We look at 9 films with (11-20) faces that contain selenium in this table. The band gap and electron affinity were calculated with SCAN, using VASP. The geometry of each crystal was relaxed earlier, using PBEsol.

```
crystal             crystal structure    film  band gap (eV)  electron affinity (eV)
CdHgSeS(11-20)                    R3m   8.5 Å           1.29                    4.55
Cd5Se2S3(11-20)                   R3m   8.4 Å           1.93                    4.21
Zn2Cd3Se2S3(11-20)                R3m   8.1 Å           2.16                    4.00
GeSn2Te2Se(11-20)                P3m1   4.3 Å           0.87                    3.84
Zn4CdSe5(11-20)                   R3m   6.1 Å           2.22                    3.69
SnPbTeSe(11-20)                   R3m   4.4 Å           1.22                    3.53
Zn2TeSe(11-20)                   P3m1  10.3 Å           2.06                    3.50
NaSbTeSe(11-20)                   R3m   8.4 Å           1.14                    3.48
Pb2SeS(11-20)                    P3m1   7.6 Å           1.69                    3.07
```

CdHgSeS(11-20) has the largest electron affinity in the table, at 4.55 eV. Pb2SeS(11-20) has the smallest electron affinity, at 3.07 eV. The band gap and the electron affinity do not follow each other in any clear way in this set. The mean electron affinity is 4.11 eV for the 4 crystals that contain cadmium. It is 3.48 eV for all the others.